The table lists 10 films with (11-20) faces with their ionisation energy and minimum direct gap. We calculated these values with PBE0@PBE, using GPAW 26.7.0. Before computing these properties, we relaxed each structure with PBE.

| crystal | crystal structure | film | ionisation energy (eV) | minimum direct gap (eV) |
|---|---|---|---|---|
| Cs2O(11-20) | R-3m | 10.7 Å | 3.594 | 2.555 |
| K2Sn2SbAs(11-20) | P3m1 | 4.3 Å | 3.805 | 1.866 |
| LiBC(11-20) | P6_3/mmc | 6.9 Å | 5.097 | 2.308 |
| Al2SbP(11-20) | R3m | 12.4 Å | 5.560 | 2.321 |
| GeTe(11-20) | R3m | 6.3 Å | 5.597 | 1.674 |
| AlInAs2(11-20) | R3m | 4.2 Å | 6.137 | 3.187 |
| Mg3TeSeS(11-20) | P3m1 | 8.6 Å | 6.614 | 3.771 |
| Cd2TeSe(11-20) | P3m1 | 4.5 Å | 6.626 | 3.594 |
| CsGeBr3(11-20) | R3m | 8.0 Å | 6.678 | 4.121 |
| LiTaO3(11-20) | R3c | 7.8 Å | 8.580 | 5.575 |

We observe a positive trend between the ionisation energy and the minimum direct gap. Exceptions may occur. Compare GeTe(11-20) with Cs2O(11-20). The ionisation energy is higher for GeTe(11-20) (5.597 eV against 3.594 eV). The minimum direct gap is smaller for GeTe(11-20) (1.674 eV against 2.555 eV). The minimum direct gap spans from 1.674 eV for GeTe(11-20) to 5.575 eV for LiTaO3(11-20).